In this exercise we examine 11 crystals of three elements. The table reports their volume per atom, density and minimum direct gap, each calculated with TPSS as implemented in VASP.

```
crystal         structure  volume per atom (Å³)  density (g/cm³)  minimum direct gap (eV)
CsPbI3   cubic perovskite                  52.4              4.6                     1.60
Pb2TeSe              R-3m                  32.1              8.0                     0.65
GaAlSb2             P-4m2                  29.7              4.8                     0.57
MgHgS2              P-4m2                  24.9              4.8                     1.22
MgZn2S3              P3m1                  20.9              3.3                     2.45
KYO2                 R-3m                  16.3              4.1                     4.40
LaLuO3               P3m1                  14.5              8.3                     4.54
Zn3CdO4             I-42m                  13.1              5.9                     0.30
CuPF4                R-3m                  12.2              3.9                     0.69
WSiO4             P-42_1m                   9.4              8.1                     0.35
SiGeO4            P-42_1m                   8.8              5.2                     2.79
```

No clear tendency links the minimum direct gap with the density in this set of crystals. The minimum direct gap ranges from 0.30 eV for Zn3CdO4 to 4.54 eV for LaLuO3.